Minimum direct gap, electron affinity, ionisation energy and layer spacing of sheets that contain aluminium

Calculations with rev-vdW-DF2 in VASP gave the minimum direct gap, electron affinity, ionisation energy and layer spacing listed here for 10 sheets that contain aluminium.

| crystal | form | minimum direct gap (eV) | electron affinity (eV) | ionisation energy (eV) | layer spacing (Å) |
|---|---|---|---|---|---|
| ScAlCl6 | 2 layers | 3.753 | 4.377 | 8.1 | 5.851 |
| AlClO | 2 layers | 5.957 | 2.272 | 8.0 | 7.815 |
| AlCl3 | 2 layers | 5.323 | 2.680 | 8.0 | 5.833 |
| AlTlBr4 | 2 layers | 3.032 | 4.063 | 6.7 | 5.680 |
| Al2InTlBr8 | 2 layers | 2.294 | 4.073 | 6.4 | 5.728 |
| AlPN2 | 2 layers | 1.930 | 4.435 | 6.0 | 6.631 |
| AlIn2Se3 | 2 layers | 1.401 | 4.517 | 5.9 | 8.334 |
| AlHO2 | 2 layers | 4.093 | 1.679 | 5.8 | 6.019 |
| AlSe | 3 layers | 2.301 | 3.777 | 5.2 | 5.506 |
| Mg2Al2Se5 | 2 layers | 1.215 | 3.905 | 5.1 | 16.038 |

Of all entries, AlClO has the largest minimum direct gap (5.957 eV) and Mg2Al2Se5 the smallest (1.215 eV). The electron affinity and the minimum direct gap tend to move in opposite directions: a larger electron affinity usually goes with a smaller minimum direct gap. The tendency does not hold for ScAlCl6 and Mg2Al2Se5. Although the electron affinity of ScAlCl6, 4.377 eV, is larger than that of Mg2Al2Se5, 3.905 eV, its minimum direct gap of 3.753 eV is larger than the 1.215 eV of Mg2Al2Se5.